Calculated volume per atom and formation energy of crystals that contain arsenic

For 12 crystals that contain arsenic, the volume per atom and formation energy were computed with PET-OMAD-S+D3(BJ). The program used was UPET 0.3.1. The table summarises the results.

| crystal | volume per atom (Å³) | formation energy (eV/atom) |
|---|---|---|
| NbAs2 (C2/m) | 17.1 | −0.61 |
| ZnSiAsP (I2_12_12_1) | 19.4 | −0.20 |
| ZnSiAsP (P-4) | 19.4 | −0.20 |
| GaAs (Pa-3) | 20.1 | −0.17 |
| As2Se3 (R-3m) | 21.2 | −0.13 |
| Al6SbAs3P2 (P31m) | 22.3 | −0.34 |
| Al2SbAs (F-43m) | 25.1 | −0.16 |
| AlIn2As3 (C222_1) | 25.5 | −0.20 |
| SbAsTe2Se (R3m) | 26.0 | −0.12 |
| SbAsTe2Se (P2_1/m) | 26.0 | −0.12 |
| In3As2P (C2) | 26.4 | −0.13 |
| In6SbAs2P3 (P31m) | 26.9 | −0.09 |

The table suggests a connection between formation energy and volume per atom. Crystals with a higher formation energy usually show a larger volume per atom as well. Not every crystal fits this picture. For As2Se3 the formation energy is −0.13 eV/atom, which is higher than the −0.20 eV/atom of AlIn2As3, but for AlIn2As3 the volume per atom is 25.5 Å³, and that of As2Se3, 21.2 Å³, is smaller.

ZnSiAsP (I2_12_12_1) and Al6SbAs3P2 likewise do not follow the pattern. Of the two, ZnSiAsP (I2_12_12_1) has the higher formation energy (−0.20 eV/atom, compared with −0.34 eV/atom for Al6SbAs3P2). Its volume per atom, however, is smaller, with 19.4 Å³ for ZnSiAsP (I2_12_12_1) and 22.3 Å³ for Al6SbAs3P2. The formation energy ranges from −0.61 eV/atom for NbAs2 to −0.09 eV/atom for In6SbAs2P3.